Listed here are 12 crystals of space group Pmm2 that contain silver together with their formation energy and mean nearest-neighbour distance, which were computed with PBEsol using VASP 6.6.1. The column of mean atomic masses is taken from the formulas and does not come from the calculations.

| crystal | mean atomic mass (u) | formation energy (eV/atom) | mean nearest-neighbour distance (Å) |
|---|---|---|---|
| In3Ag5Sn4 | 113.22 | 0.0336 | 3.0057 |
| AgAuHg2 | 176.50 | 0.0308 | 2.9351 |
| In3Ag3Sn2 | 113.19 | 0.0536 | 2.8907 |
| InAgAu2 | 154.16 | -0.1321 | 2.8712 |
| InAgAuSn | 134.59 | -0.1164 | 2.8097 |
| Ag2AuPd | 129.78 | -0.0732 | 2.7989 |
| NiAg3 | 95.58 | 0.1831 | 2.7320 |
| Ni2Cu3AgSn2 | 81.66 | -0.0193 | 2.6404 |
| NiCu4Ag3 | 79.56 | 0.1118 | 2.5954 |
| Zn3CdCu4Ag4 | 82.85 | 0.1453 | 2.5804 |
| Al2Ni2Cu3Ag | 58.73 | -0.2092 | 2.5298 |
| Mn2CuAgP2 | 57.21 | -0.0946 | 2.3075 |

In general, a higher mean atomic mass goes along with a larger mean nearest-neighbour distance in this set. The tendency does not hold for every pair. InAgAu2 has the higher mean atomic mass (154.16 u against 113.22 u for In3Ag5Sn4), yet its mean nearest-neighbour distance of 2.8712 Å is smaller than that of In3Ag5Sn4, at 3.0057 Å. Another case of this kind is found in InAgAuSn and In3Ag3Sn2. At 134.59 u, the mean atomic mass of InAgAuSn is higher than the 113.19 u of In3Ag3Sn2, but the mean nearest-neighbour distance of InAgAuSn, 2.8097 Å, is smaller than the 2.8907 Å of In3Ag3Sn2.